**Computed band gaps of crystals of space group R-3m that contain oxygen**

Here we have 12 crystals of space group R-3m that contain oxygen. Their band gaps were computed with r2SCAN, using VASP. The crystal structures had been relaxed beforehand, using PBE. The formula alone gives the mean atomic mass, so that column does not depend on the calculations.

```
crystal    band gap (eV)  mean atomic mass (u)
Li7AgO4            2.564                    18
EuCuO2             0.000                    62
MnO                1.694                    35
K2Al2SO3           3.428                    27
MgZn4O5            1.828                    37
Rb2Al2SO3          3.657                    38
Re2PbO6            0.000                    75
Cs2Al2SO3          4.094                    50
Cd3BiO8            0.000                    56
Ba3W2O8            0.000                    70
GeSnO2             0.000                    56
Li7AuO4            2.968                    26
```

On the whole, a crystal with a larger band gap usually has a lower mean atomic mass. The tendency does not hold for Cs2Al2SO3 and Li7AgO4. The band gap is 4.094 eV for Cs2Al2SO3 and 2.564 eV for Li7AgO4, while the mean atomic mass is 50 u and 18 u respectively, so the mean atomic mass of Cs2Al2SO3 is higher.